We calculated the mean nearest-neighbour distance, maximum atomic spin moment and formation energy of 12 crystals that contain nickel with PBEsol in VASP, and the table collects the results.

```
crystal	structure	mean nearest-neighbour distance (Å)	max. spin moment of an atom (μB)	formation energy (eV/atom)
La2NiSiO6	P4/mmm	1.9690	0.4	-2.776
MgNi2O4	I4_1/a	1.8857	0.7	-1.397
NiHO2	Cmcm	1.5524	0.4	-0.966
Al4Co3Ni	Im-3m	2.4553	0.2	-0.629
TaV2Co6Ni3	R-3m	2.4257	0.4	-0.257
Fe3CoNi6Pt2	Pm	2.4809	2.7	-0.086
MnFe2Co2Ni7	Amm2	2.4360	3.0	-0.058
Fe2Co3Ni3	Pmc2_1	2.4472	2.6	-0.038
FeCo4Ni3	P-4m2	2.4335	2.7	-0.020
VNiPt	P4/nmm	2.3911	0.5	0.162
Co3NiCu3Hg	P-6m2	2.4786	1.5	0.234
Ni2CuAg	Heusler	2.5134	0.2	0.246
```

The formation energy and the maximum atomic spin moment vary here without a clear connection. Averaged over the 4 crystals that contain iron, the maximum atomic spin moment is 2.8 μB. For the remaining crystals the mean is 0.5 μB.